Densities of states near the Fermi level for crystals of space group P-6m2

We calculated the densities of states near the Fermi level of 7 crystals of space group P-6m2. The method was LAK, and the program was VASP 6.6.1. The results are in the table. Before these calculations, the structures were relaxed with rVV10. The mean atomic mass came from the formula alone, not from the calculations.

```
crystal    mean atomic mass (u)  DOS within 0.2 eV of the Fermi level (states/eV per atom)
NbWTe4                      131                                                      0.507
NbWSe4                       99                                                      0.460
TaFeSe2S2                    76                                                      0.653
MoPBr                        69                                                      1.101
NbWS4                        67                                                      0.446
FeSbSe2S2                    67                                                      0.676
Al2B2SbN3                    30                                                      0.457
```

The highest density of states near the Fermi level belonged to MoPBr. It came to 1.101 states/eV per atom. The lowest belonged to NbWS4, at 0.446 states/eV per atom. In these crystals, the mean atomic mass did not follow the density of states near the Fermi level in any clear way. By density of states near the Fermi level, NbWSe4 and Al2B2SbN3 were almost twins, with 0.460 states/eV per atom and 0.457 states/eV per atom. By mean atomic mass they were not, with 99 u and 30 u.